Crystals that contain platinum and their bulk modulus, transverse speed of sound and volume per atom

Calculations with MACE-MPA-0, carried out in MACE 0.3.16, yielded the bulk modulus, transverse speed of sound and volume per atom of the 10 crystals that contain platinum shown in the table.

| crystal | structure | bulk modulus (GPa) | transverse speed of sound (km/s) | volume per atom (Å³) |
|---|---|---|---|---|
| Au2PtSnO4 | P-3m1 | 104.08 | 1.25 | 15.3 |
| CoPtGe2 | Pmn2_1 | 145.19 | 2.33 | 15.0 |
| CoCuPt | P3m1 | 184.16 | 2.35 | 13.2 |
| CoNi2PtB2 | Fmm2 | 259.15 | 2.38 | 9.7 |
| CoCu2Pt | P2/m | 174.61 | 2.39 | 12.9 |
| NiPd6PtSi4Ge4 | Cm | 130.16 | 2.41 | 15.3 |
| MnFePdPt | Pmmm | 178.87 | 2.46 | 14.4 |
| Co3PdPt2 | P3m1 | 211.68 | 2.49 | 13.7 |
| NbNiPt | Imm2 | 218.42 | 2.50 | 14.8 |
| PtP2 | C2/c | 158.89 | 3.17 | 17.0 |

The volume per atom ranges from 9.7 Å³ for CoNi2PtB2 to 17.0 Å³ for PtP2. Crystals with a larger volume per atom tend to have a lower bulk modulus. One departure is seen for NbNiPt, whose volume per atom of 14.8 Å³ is larger than the 12.9 Å³ of CoCu2Pt, while its bulk modulus of 218.42 GPa is higher than the 174.61 GPa of CoCu2Pt.